## Computed refractive index, elastic constant C12 and birefringence for a set of crystals of three elements

Here we compare 7 crystals of three elements in terms of their refractive index, elastic constant C12 and birefringence. The values were computed with PBE, using the unnamed plane-wave code.

| crystal | long-wavelength refractive index | C12 (GPa) | birefringence, extraordinary less ordinary index |
|---|---|---|---|
| Sc3GaO6 (R-3) | 2.1 | 130.01 | -0.11 |
| SrClF (P4/nmm) | 1.7 | 25.07 | -0.02 |
| Sc2AlN3 (R3) | 2.5 | 158.74 | 0.12 |
| Hf3Si3N8 (P-6) | 2.4 | 151.33 | 0.07 |
| Li3SI (R3) | 2.0 | 13.17 | 0.00 |
| SiSn3C4 (P-43m) | 3.1 | 97.98 | 0.00 |
| KGaF4 (I-4m2) | 1.4 | 18.88 | 0.01 |

Crystals with a higher elastic constant C12 mostly show a higher refractive index too, even if a few do not follow this pattern. One exception is Hf3Si3N8: its elastic constant C12 of 151.33 GPa is higher than that of SiSn3C4 (97.98 GPa), but its refractive index, 2.4, is lower than the 3.1 of SiSn3C4. Of the crystals in the table, Sc2AlN3 has the highest elastic constant C12, at 158.74 GPa, and Li3SI the lowest, at 13.17 GPa.